For 11 point defects in crystals that contain titanium, the table gives the distance to the site's neighbours, maximum gap near the Fermi level and change in volume per atom obtained from PBE calculations in VASP 6.6.1.

```
crystal    crystal structure                                                            defect  mean distance to neighbours (Å)  max. gap near the Fermi level (eV)  change in volume (%)
BaTiO3                  Cmm2  V-doped, +3% biaxial strain in the (110) plane, cell of 30 atoms                             1.70                                 1.0                 -0.17
TiV2MoO10               P4mm                                         N-doped, cell of 28 atoms                             1.81                                 0.4                 -1.29
TiSi2O6                 C222                                        Ga-doped, cell of 36 atoms                             1.83                                 3.9                 -0.22
PbTiO3                  P4mm                                                           8.33% N                             1.83                                 1.5                 -1.05
Zr2TiSiO8              I-4m2                                        Sb-doped, cell of 48 atoms                             1.97                                 2.2                  1.50
HfTiO4              P2_12_12                                         V-doped, cell of 24 atoms                             1.98                                 1.6                 -0.04
ZrTiSn2O6                R3m                                        Hf-doped, cell of 40 atoms                             2.00                                 2.1                 -0.42
Sr2HfTiO6               I4/m                                         N-doped, cell of 30 atoms                             2.06                                 1.9                  0.68
Ba2TiSnO6              Fm-3m                                        Sb-doped, cell of 40 atoms                             2.13                                 1.3                  0.84
SrTiO3      cubic perovskite                                                            25% Bi                             2.15                                 0.5                  8.70
HfTiSn2S8               C2/m                                        Sb-doped, cell of 24 atoms                             2.53                                 0.4                  8.19
```

Of all entries, SrTiO3 with 25% Bi shows the largest change in volume per atom and N-doped TiV2MoO10 the smallest, with 8.70 % and -1.29 % respectively. In general, a larger change in volume per atom goes with a larger distance to the site's neighbours in this table.

Compare V-doped BaTiO3 and PbTiO3 with 8.33% N. Although the change in volume per atom of V-doped BaTiO3 is larger (-0.17 % against -1.05 %), its distance to the site's neighbours (1.70 Å) is smaller than the 1.83 Å of PbTiO3 with 8.33% N. Another exception is Sb-doped Zr2TiSiO8 compared with Hf-doped ZrTiSn2O6. Although the change in volume per atom of Sb-doped Zr2TiSiO8 is larger (1.50 % versus -0.42 %), its distance to the site's neighbours (1.97 Å) is smaller than that of Hf-doped ZrTiSn2O6 (2.00 Å).